**Elastic constant C11, density of states near the Fermi level, Young's modulus and Fermi velocity across crystals that contain tantalum**

The elastic constant C11, density of states near the Fermi level, Young's modulus and Fermi velocity below are computed values. We got them with PW91 in SIESTA 5.4.2, for 6 crystals that contain tantalum.

| crystal | C11 (GPa) | DOS within 0.2 eV of the Fermi level (states/eV per atom) | Young's modulus (GPa) | mean Fermi velocity (×10⁵ m/s) |
|---|---|---|---|---|
| TaNbC2 (P4/mmm) | 605.08 | 0.35 | 556 | 8.5 |
| TaVC2 (P4/mmm) | 602.81 | 0.51 | 532 | 5.1 |
| TaCo3 (Cu3Au type) | 374.28 | 1.03 | 343 | 2.5 |
| TaIr3 (Cu3Au type) | 517.69 | 0.38 | 498 | 6.0 |
| TaRu3 (Cu3Au type) | 399.28 | 1.15 | 339 | 4.7 |
| Ta2Cu (P4/mmm) | 249.07 | 0.63 | 140 | 4.5 |

Put the Young's modulus next to the elastic constant C11. Mostly, when one goes up, so does the other. But look at TaCo3 and TaRu3. TaCo3 has the higher Young's modulus, 343 GPa against 339 GPa. Yet its elastic constant C11 is lower: 374.28 GPa against 399.28 GPa. Which crystal has the highest elastic constant C11? That's TaNbC2, at 605.08 GPa. The lowest belongs to Ta2Cu, at 249.07 GPa.